Yttrium-doped crystals, calculated density of states near the Fermi level, change in volume per atom and distance to the site's neighbours

The table below lists the density of states near the Fermi level, change in volume per atom and distance to the site's neighbours of 14 yttrium-doped crystals, calculated at the r2SCAN level with the unnamed plane-wave code.

| crystal | crystal structure | defect | DOS within 0.4 eV of the Fermi level (states/eV per atom) | change in volume (%) | mean distance to neighbours (Å) |
|---|---|---|---|---|---|
| Pd | fcc | Y-doped, cell of 27 atoms | 1.5 | 2.22 | 2.8039 |
| Pt | fcc | Y-doped, cell of 36 atoms | 1.3 | 1.39 | 2.8253 |
| CeCo2Si2 | I4/mmm | Y-doped, cell of 25 atoms | 0.9 | -0.70 | 3.0779 |
| ThTc2Si2 | I4/mmm | Y-doped, +1.6% biaxial strain in the (001) plane, cell of 25 atoms | 0.8 | -0.31 | 3.2880 |
| ThSi | Pnma | Y-doped, cell of 32 atoms | 0.7 | -0.63 | 3.0800 |
| IrO2 | P4_2/mnm | Y-doped, cell of 24 atoms | 0.5 | 4.50 | 2.1530 |
| VO2 | P4_2/mnm | Y-doped, cell of 24 atoms | 0.4 | 5.81 | 2.1993 |
| HfN | rock salt | Y-doped, cell of 32 atoms | 0.3 | 1.28 | 2.3346 |
| NbN | WC type | Y-doped, cell of 36 atoms | 0.3 | 1.47 | 2.3336 |
| LuH2 | fluorite | Y-doped, cell of 24 atoms | 0.2 | 1.61 | 2.2211 |
| ZrHfC2 | R-3m | Y-doped, +1% biaxial strain in the (0001) plane, cell of 32 atoms | 0.2 | 0.53 | 2.4309 |
| SrHfP2 | R-3m | Y-doped, cell of 28 atoms | 0.1 | -2.00 | 2.9019 |
| LaNiO3 | R-3c | Y-doped, cell of 40 atoms | 0.1 | -0.89 | 2.5287 |
| HfB2 | P6/mmm | Y-doped, cell of 54 atoms | 0.1 | 1.07 | 2.5521 |

The change in volume per atom ranges from -2.00 % for Y-doped SrHfP2 to 5.81 % for Y-doped VO2. There is a general tendency for the change in volume per atom to be smaller where the distance to the site's neighbours is larger. Compare Y-doped Pd with Y-doped HfN: distance to the site's neighbours 2.8039 Å against 2.3346 Å, change in volume per atom 2.22 % against 1.28 %. Here the larger distance to the site's neighbours comes with a larger change in volume per atom, contrary to the tendency. Y-doped Pt and Y-doped ZrHfC2 should be flagged as well. In spite of the larger distance to the site's neighbours of Y-doped Pt (2.8253 Å, compared with 2.4309 Å for Y-doped ZrHfC2), the change in volume per atom of Y-doped Pt is larger, at 1.39 % against 0.53 %. Splitting the table, the 3 crystals that contain oxygen give a mean change in volume per atom of 3.14 % and the others 0.54 %. Although the distance to the site's neighbours of Y-doped VO2 (2.1993 Å) is close to that of Y-doped LuH2 (2.2211 Å), their changes in volume per atom differ markedly: 5.81 % against 1.61 %.